### Overview of crystals that contain tellurium with calculated bulk modulus and mean nearest-neighbour distance

The table lists the bulk modulus and mean nearest-neighbour distance of 13 crystals that contain tellurium, calculated with PBEsol in VASP 6.6.1.

\begin{tabular}{lrrr}
\hline
crystal & structure & bulk modulus (GPa) & mean nearest-neighbour distance (Å) \\
\hline
MgZn2CdTe4 & Cm & 44 & 2.6753 \\
NbTe4 & P4/mcc & 39 & 2.8673 \\
ZrRuTe & half-Heusler & 156 & 2.7047 \\
Mg3ZnTe4 & P-43m & 39 & 2.7022 \\
ZnCdHgTe3 & P3m1 & 44 & 2.7241 \\
Cd2TeSe & Pmn2\_1 & 46 & 2.6782 \\
CsKMgTe2 & P-4m2 & 20 & 3.1786 \\
Zn2CdTe2Se & I-4m2 & 51 & 2.5872 \\
RhTe & wurtzite & 70 & 2.5113 \\
MgZn2Te3 & I-4m2 & 45 & 2.6620 \\
NaInTe2 & R-3m & 32 & 3.0399 \\
ZnPb2Te3 & P-3m1 & 49 & 3.0433 \\
NaLaTe2 & R-3m & 29 & 3.2091 \\
\hline
\end{tabular}

CsKMgTe2 marks the lower end of the bulk modulus values with 20 GPa, and ZrRuTe the upper end with 156 GPa. The table shows a tendency for the mean nearest-neighbour distance to decrease as the bulk modulus increases. Counter to this tendency, the mean nearest-neighbour distance of ZnPb2Te3 (3.0433 Å) is larger than that of Mg3ZnTe4 (2.7022 Å), even though the bulk modulus of ZnPb2Te3 is higher (49 GPa vs 39 GPa). ZrRuTe and MgZn2Te3 also depart from the tendency: ZrRuTe has the higher bulk modulus (156 GPa against 45 GPa), yet its mean nearest-neighbour distance is larger (2.7047 Å against 2.6620 Å).